## Band gap, mean nearest-neighbour distance and surface energy of films that contain lead

We collect here the band gap, mean nearest-neighbour distance and surface energy of 10 films that contain lead. r2SCAN calculations in VASP 6.6.1 provide every value.

```
crystal            crystal structure    film  band gap (eV)  mean nearest-neighbour distance (Å)  surface energy (J/m²)
CaCdPb(10-10)                  P-62m  20.0 Å          0.000                                 3.09                   0.79
SnPb4Se3S2(11-20)               R-3m   8.5 Å          1.163                                 2.76                   0.26
Pb2SeS(11-20)                   R-3m   4.3 Å          1.933                                 2.74                   0.22
MgPbS2(010)                     Pmmn  14.2 Å          1.660                                 2.66                   0.22
Sn2Pb3Se4S(11-20)                R3m   8.5 Å          1.190                                 2.77                   0.22
AgPbAsS3(001)                 P2_1/c   3.6 Å          1.727                                 2.39                   0.22
Pb4Te2SeS(010)                  C2/m   4.4 Å          1.691                                 2.84                   0.21
CdSnPbTe3(11-20)                P3m1   8.8 Å          0.780                                 2.92                   0.18
K2PbPCl(100)                    Cmmm   9.8 Å          0.000                                 2.92                   0.12
Sn4PbSe5(110)                 I4/mmm   6.0 Å          1.055                                 2.73                   0.08
```

Averaged over the 6 crystals that contain sulfur, the band gap comes to 1.561 eV, compared with 0.459 eV for the rest. On the whole, the mean nearest-neighbour distance falls as the band gap rises: where the band gap is larger, the mean nearest-neighbour distance is mostly smaller. One exception involves Pb4Te2SeS(010) and Sn4PbSe5(110). Although Pb4Te2SeS(010) has the larger band gap, with 1.691 eV against 1.055 eV, its mean nearest-neighbour distance of 2.84 Å is larger than that of Sn4PbSe5(110), 2.73 Å. A further exception involves Pb2SeS(11-20) and MgPbS2(010). The band gap of Pb2SeS(11-20) is larger than that of MgPbS2(010) (1.933 eV versus 1.660 eV), but the mean nearest-neighbour distance of Pb2SeS(11-20), at 2.74 Å, is larger than the 2.66 Å of MgPbS2(010).